Computed electron affinity, ionisation energy, band gap and surface energy for films with (11-20) faces

The electron affinity, ionisation energy, band gap and surface energy in this table came from PBEsol calculations run in the unnamed plane-wave code, one for each of the 9 films with (11-20) faces.

| crystal | crystal structure | film | electron affinity (eV) | ionisation energy (eV) | band gap (eV) | surface energy (J/m²) |
|---|---|---|---|---|---|---|
| MgSnAs2(11-20) | R3m | 8.6 Å | 4.53 | 5.1 | 0.59 | 0.529 |
| GaCdSbSe(11-20) | R3m | 6.5 Å | 4.29 | 5.1 | 0.82 | 0.442 |
| CsNiCl3(11-20) | P6_3/mmc | 7.1 Å | 4.31 | 5.3 | 1.01 | 0.172 |
| CdPbTe2(11-20) | R-3m | 4.5 Å | 3.91 | 4.9 | 1.01 | 0.206 |
| ScTlS2(11-20) | P6_3/mmc | 7.5 Å | 3.11 | 4.8 | 1.66 | 0.605 |
| Mg2CdHgTe4(11-20) | P3m1 | 6.9 Å | 3.63 | 5.5 | 1.86 | 0.277 |
| ZrZnN2(11-20) | P3m1 | 8.2 Å | 2.32 | 4.4 | 2.12 | 1.593 |
| InBiO3(11-20) | R3c | 11.7 Å | 3.77 | 5.9 | 2.13 | 1.002 |
| Mg2Zn2SeS3(11-20) | P3m1 | 5.9 Å | 3.30 | 5.9 | 2.63 | 0.543 |

We saw surface energy run against electron affinity in the main, so that a larger electron affinity usually went with a lower surface energy. One exception was MgSnAs2(11-20) against CdPbTe2(11-20). MgSnAs2(11-20) had the larger electron affinity (4.53 eV against 3.91 eV), yet its surface energy was higher, 0.529 J/m² against 0.206 J/m².